**Worked example: volumes per atom of crystals of space group R-3m**

The volumes per atom of 13 crystals of space group R-3m appear in the table that follows. They come from calculations with rev-vdW-DF2, carried out in CP2K 2026.2. We should add that the mean atomic mass comes from the formula of each crystal rather than from the calculations.

| crystal | mean atomic mass (u) | volume per atom (Å³) |
|---|---|---|
| Ti3TaC4 | 46.6 | 10.4 |
| NbO2 | 41.6 | 11.9 |
| Ti2PN | 35.2 | 12.3 |
| Hf2PN | 100.5 | 14.5 |
| Zr2PN | 56.9 | 15.1 |
| Zr2Si | 70.2 | 21.5 |
| CaSi2 | 32.1 | 22.2 |
| CaGa2 | 59.8 | 24.6 |
| Sb2S3 | 67.9 | 24.6 |
| Sn4P3 | 81.1 | 24.9 |
| Sn2SeS | 87.1 | 27.0 |
| SnSb2Te4 | 124.7 | 33.6 |
| Bi2Te2Se | 150.4 | 34.0 |

No crystal in the table exceeds the volume per atom of Bi2Te2Se, which is 34.0 Å³, and none falls below that of Ti3TaC4, which is 10.4 Å³. As a general tendency, where the volume per atom is larger, the mean atomic mass is higher too. Compare CaGa2 with Hf2PN: CaGa2 has the larger volume per atom, 24.6 Å³ as against 14.5 Å³, and yet its mean atomic mass (59.8 u) is lower than that of Hf2PN (100.5 u). Consider the crystals that differ only in one element taken from the same group: Ti2PN 12.3 Å³, Zr2PN 15.1 Å³, Hf2PN 14.5 Å³. The volume per atom goes up at some steps and down at others.